For 8 crystals that contain tantalum, the density of states near the Fermi level and Fermi velocity were calculated with PW91 using FLEUR MaX-R8.1, and the results are collected in the table below. Prior to these calculations, the crystal structures were relaxed with PBEsol. Whereas the other quantities were calculated, the mean atomic mass is fixed by the chemical formula.

| crystal | structure | DOS within 0.2 eV of the Fermi level (states/eV per atom) | mean Fermi velocity (×10⁵ m/s) | mean atomic mass (u) |
|---|---|---|---|---|
| TaRuCN | P3m1 | 0.349 | 5.85 | 77 |
| TaVH | Cm | 0.618 | 4.50 | 78 |
| TaCrH | Amm2 | 0.593 | 3.92 | 78 |
| TiTaGe2 | Cmmm | 0.506 | 4.45 | 94 |
| TaNiGe2 | I4/mmm | 0.845 | 2.72 | 96 |
| TaNb3 | Fm-3m | 1.469 | 5.31 | 115 |
| Ta2W | I4/mmm | 0.926 | 5.32 | 182 |
| TaRe2 | I4/mmm | 0.675 | 6.42 | 184 |

The density of states near the Fermi level and the mean atomic mass tend to increase together: crystals with a higher density of states near the Fermi level mostly show a higher mean atomic mass. TaNb3 departs from this tendency: its density of states near the Fermi level is higher than that of TaRe2 (1.469 states/eV per atom against 0.675 states/eV per atom), yet its mean atomic mass is lower (115 u against 184 u). Among these crystals, the density of states near the Fermi level is highest for TaNb3 (1.469 states/eV per atom) and lowest for TaRuCN (0.349 states/eV per atom).